# Elastic constant C33, minimum optical phonon frequency and maximum zone-centre phonon frequency without LO shift of crystals that contain cobalt

The table lists elastic constant C33, minimum optical phonon frequency and maximum zone-centre phonon frequency without LO shift for 13 crystals that contain cobalt. All values were calculated with PET-OMat-S in UPET 0.3.1.

| crystal | C33 (GPa) | min. optical phonon at Γ (cm⁻¹) | max. phonon at Γ, no LO shift (cm⁻¹) |
|---|---|---|---|
| Co2Ni3Ru3 (P-4m2) | 293 | 126.88 | 242.5 |
| AlGa2Co2 (P-3m1) | 281 | 146.90 | 365.4 |
| CaFeCoP2 (I-4m2) | 42 | 193.23 | 389.5 |
| Al2Co2Cu (R-3m) | 266 | 94.07 | 366.6 |
| Co3Pd2Pt2 (I4/mmm) | 237 | 56.89 | 229.2 |
| Co3Ni3RuGe (R3) | 226 | 57.11 | 301.0 |
| TiVMnCo (P4mm) | 291 | 153.07 | 348.3 |
| V2CoRuO6 (R3) | 225 | 127.84 | 560.6 |
| CdCoO2 (P4/mmm) | 203 | -103.22 | 452.8 |
| MnCoNi6 (R-3m) | 347 | 85.93 | 255.3 |
| Co6WMo (P-6m2) | 460 | 119.64 | 292.0 |
| Lu2Al8Co (P4/mmm) | 182 | 89.57 | 373.0 |
| FeCoSiGe (P4mm) | 224 | 106.45 | 363.4 |

For elastic constant C33, the top value is 460 GPa, for Co6WMo. The bottom value is 42 GPa, for CaFeCoP2. Elastic constant C33 and maximum zone-centre phonon frequency without LO shift tend to move in opposite directions. Where the elastic constant C33 is higher, the maximum zone-centre phonon frequency without LO shift is mostly lower.

Compare AlGa2Co2 with Co3Ni3RuGe. AlGa2Co2 has the higher elastic constant C33 (281 GPa against 226 GPa), but its maximum zone-centre phonon frequency without LO shift is higher (365.4 cm⁻¹ against 301.0 cm⁻¹). Compare V2CoRuO6 with FeCoSiGe. Elastic constant C33: 225 GPa and 224 GPa, nearly the same. Maximum zone-centre phonon frequency without LO shift: 560.6 cm⁻¹ and 363.4 cm⁻¹, clearly different.

A negative value in this table stands for an imaginary phonon frequency. It means the structure is not stable in this form.